Listed are 20 crystals of three elements with their density of states near the Fermi level and volume per atom, all calculated with LDA as implemented in GPAW 26.7.0.

| crystal | structure | DOS within 0.2 eV of the Fermi level (states/eV per atom) | volume per atom (Å³) |
|---|---|---|---|
| HfVN2 | P-6m2 | 0.4 | 9.676 |
| TaW2N3 | P-6m2 | 0.4 | 10.015 |
| MgCo2Si | Heusler | 0.5 | 10.905 |
| Al3NiCu2 | P4/mmm | 0.2 | 12.065 |
| Al3NiRu2 | P-3m1 | 0.2 | 12.396 |
| V6SbN2 | P312 | 0.8 | 12.709 |
| HfNi2Si2 | I4/mmm | 0.5 | 12.936 |
| LiFeS2 | P-3m1 | 0.9 | 13.396 |
| AuSiB | P6_3/mmc | 0.2 | 13.495 |
| GaCuS2 | P4/mmm | 0.4 | 14.960 |
| TiAl5Cu | P4/mmm | 0.6 | 15.143 |
| ZrTiSi2 | Pmmm | 0.5 | 15.441 |
| Zn2PF | P-6m2 | 0.1 | 15.800 |
| InAuPd2 | Heusler | 0.4 | 15.935 |
| HfInAg2 | Heusler | 0.3 | 17.937 |
| Cu2IN | I-4m2 | 0.7 | 18.770 |
| Lu3InC | Pm-3m | 0.2 | 20.250 |
| Hg2TeSe | P4/mmm | 0.5 | 24.285 |
| InAuSn2 | P-3m1 | 0.4 | 24.701 |
| Ge6SnPb | P3m1 | 0.1 | 25.517 |

The volume per atom and the density of states near the Fermi level show no clear relation in this table. Similar volumes per atom (13.396 Å³ for LiFeS2, 13.495 Å³ for AuSiB) come here with clearly different densities of states near the Fermi level, 0.9 states/eV per atom and 0.2 states/eV per atom. The mean volume per atom is 19.706 Å³ for the 4 crystals that contain indium and 14.844 Å³ for all others.